# Crystals of space group R3m that contain oxygen and their mean nearest-neighbour distance and density

The following table gives the mean nearest-neighbour distance and density for 8 crystals of space group R3m that contain oxygen. Every entry is the result of a PBE+D4 calculation performed with CP2K 2026.2.

<table>
<tr><th>crystal</th><th>mean nearest-neighbour distance (Å)</th><th>density (g/cm³)</th></tr>
<tr><td>KBrO3</td><td>1.949</td><td>3.18</td></tr>
<tr><td>Al2O3</td><td>1.867</td><td>3.72</td></tr>
<tr><td>MgZnO2</td><td>1.993</td><td>4.12</td></tr>
<tr><td>AlGaO3</td><td>1.908</td><td>4.89</td></tr>
<tr><td>GaInO2</td><td>1.990</td><td>5.79</td></tr>
<tr><td>ZnCdO2</td><td>2.035</td><td>6.09</td></tr>
<tr><td>CuSbSeO</td><td>2.296</td><td>6.16</td></tr>
<tr><td>As2Te2O</td><td>2.615</td><td>6.57</td></tr>
</table>

On the whole, crystals with a higher density also have a larger mean nearest-neighbour distance, although the rule is not without exceptions. I note an exception in Al2O3 and KBrO3. Although Al2O3 has a higher density (3.72 g/cm³) than KBrO3 (3.18 g/cm³), its mean nearest-neighbour distance of 1.867 Å is smaller than the 1.949 Å found for KBrO3. The highest density in the table belongs to As2Te2O and the lowest to KBrO3.